Films that contain nitrogen compared by mean nearest-neighbour distance and surface energy

The table lists the mean nearest-neighbour distance and surface energy of 8 films that contain nitrogen, calculated with SevenNet-0 in SevenNet.

```
crystal	crystal structure	film	mean nearest-neighbour distance (Å)	surface energy (J/m²)
P3N5(100)	Imm2	6.5 Å	1.6317	2.50
Sc2InN3(10-10)	P-3m1	11.2 Å	2.1233	2.14
HfTi2CN2(010)	Imm2	8.7 Å	2.0848	1.51
NaTaN2(11-20)	R-3m	7.8 Å	2.1153	1.45
Ti2Nb3CN4(010)	Immm	4.3 Å	2.0562	1.22
ScInN2(110)	P4/mmm	4.5 Å	2.1854	0.81
B2AsN(010)	Cm	5.6 Å	1.6183	0.21
AlGaAsN(11-20)	P3m1	3.6 Å	1.9677	0.13
```

Across this table, the surface energy gives no clear guide to the mean nearest-neighbour distance.